# Results for crystals of four elements: maximum zone-centre phonon frequency without LO shift, density and bulk modulus

SevenNet 0.13.0 was used with SevenNet-l3i5 to calculate the maximum zone-centre phonon frequency without LO shift, density and bulk modulus of 11 crystals of four elements. The table gives the results.

| crystal | structure | max. phonon at Γ, no LO shift (cm⁻¹) | density (g/cm³) | bulk modulus (GPa) |
|---|---|---|---|---|
| Na4ZnTe2Cl2 | I4/mmm | 250 | 3.22 | 19.36 |
| Cd7Te2Se2S3 | Imm2 | 262 | 5.15 | 44.50 |
| Zn4HgTeSe4 | Imm2 | 201 | 5.75 | 50.83 |
| CaFe2PbO6 | P4/mmm | 503 | 6.43 | 114.99 |
| Sr2HfPbO6 | P4/mmm | 717 | 7.31 | 131.90 |
| Sr2HfPbO6 | Fm-3m | 792 | 7.32 | 132.23 |
| ZrCo6Si3Ge3 | P-6m2 | 425 | 7.54 | 183.41 |
| ZrHfCO | P3m1 | 651 | 9.69 | 207.94 |
| Hf2TaWO8 | Cmm2 | 749 | 9.30 | 211.02 |
| Co2Ni2SiGe | P3m1 | 387 | 8.29 | 213.35 |
| VFeNiGe | F-43m | 220 | 8.30 | 221.68 |

In most pairs of crystals, the one with the higher bulk modulus also has the higher density. Co2Ni2SiGe and ZrHfCO break the tendency. With 213.35 GPa, the bulk modulus of Co2Ni2SiGe is higher than the 207.94 GPa of ZrHfCO. Its density, 8.29 g/cm³, is lower than the 9.69 g/cm³ of ZrHfCO. ZrHfCO has the highest density in the table, at 9.69 g/cm³. Na4ZnTe2Cl2 has the lowest, at 3.22 g/cm³.